# Computed electron affinity and ionisation energy for sheets that contain platinum

Listed below are the electron affinity and ionisation energy of 10 sheets that contain platinum, as calculated in Quantum ESPRESSO with LDA. Structural relaxation had been carried out beforehand with PBE+D3(BJ), and the resulting structures were used without further change.

| crystal | form | electron affinity (eV) | ionisation energy (eV) |
|---|---|---|---|
| PtTe2 | parallel, Te over Te | 4.49 | 4.72 |
| PdPtS4 | 2 layers | 5.52 | 5.64 |
| PtSnSe2S2 | 2 layers | 5.13 | 5.54 |
| HfPtS4 | 2 layers | 5.41 | 6.30 |
| PtO2 | 5 layers | 5.98 | 7.25 |
| NiPtO4 | single layer | 7.11 | 7.66 |
| PtS2 | 2 layers | 5.03 | 5.71 |
| PtSe2 | single layer | 4.62 | 5.89 |
| PdPtCl4 | 2 layers | 5.51 | 6.53 |
| PtSnS4 | 3 layers | 5.38 | 6.14 |

On the whole, the electron affinity is larger where the ionisation energy is higher. Compared with PdPtS4, PtSnS4 has the higher ionisation energy (6.14 eV against 5.64 eV) and nevertheless the smaller electron affinity (5.38 eV against 5.52 eV), contrary to the tendency. The electron affinity ranges from 4.49 eV for PtTe2 to 7.11 eV for NiPtO4.